None of the numbers below were measured. The elastic constant C12, Young's modulus, volume per atom and elastic constant C11 of these 16 crystals of two elements were calculated with PBE in CP2K.

| crystal | structure | C12 (GPa) | Young's modulus (GPa) | volume per atom (Å³) | C11 (GPa) |
|---|---|---|---|---|---|
| WC | WC type | 234.3 | 698.5 | 10.441 | 719 |
| NiW | P4/mmm | 123.7 | 274.8 | 13.371 | 485 |
| SiO2 | rutile | 174.2 | 474.3 | 8.039 | 379 |
| ZrS | rock salt | 44.7 | 147.6 | 17.938 | 319 |
| Ru3Sb | Cu3Au type | 191.7 | 179.4 | 15.606 | 291 |
| HfGe | rock salt | 37.2 | 128.6 | 20.134 | 269 |
| ScPt | CsCl type | 121.0 | 116.5 | 17.972 | 177 |
| In2Pt | antifluorite | 73.7 | 75.1 | 22.777 | 125 |
| Ge7C | P-43m | 46.6 | 117.8 | 20.800 | 120 |
| ZnS | wurtzite | 52.0 | 84.0 | 20.296 | 115 |
| WPb2 | P6_422 | 64.9 | 79.0 | 22.848 | 112 |
| InSb | wurtzite | 26.3 | 48.3 | 36.841 | 64 |
| SnPb3 | R3m | 20.6 | 29.9 | 42.311 | 45 |
| LiIn | CsCl type | 26.8 | 47.8 | 19.803 | 42 |
| TlCd3 | R-3m | 27.2 | 11.5 | 25.519 | 33 |
| InI | CsCl type | 10.4 | 15.9 | 38.568 | 31 |

- No crystal in the table exceeds the volume per atom of SnPb3, at 42.311 Å³, and none falls below that of SiO2, at 8.039 Å³.
- Crystals with a higher Young's modulus tend to have a smaller volume per atom, though not in every case.
- Ge7C and LiIn go against this trend. Ge7C has the higher Young's modulus (117.8 GPa against 47.8 GPa), yet its volume per atom is larger, at 20.800 Å³ against 19.803 Å³.
- Take InSb and LiIn. Their Young's moduli are almost equal, at 48.3 GPa and 47.8 GPa, while their volumes per atom, at 36.841 Å³ and 19.803 Å³, are clearly different.
- Averaged over the 4 crystals that contain indium, the volume per atom is 29.497 Å³. Averaged over all the others, it is 19.606 Å³.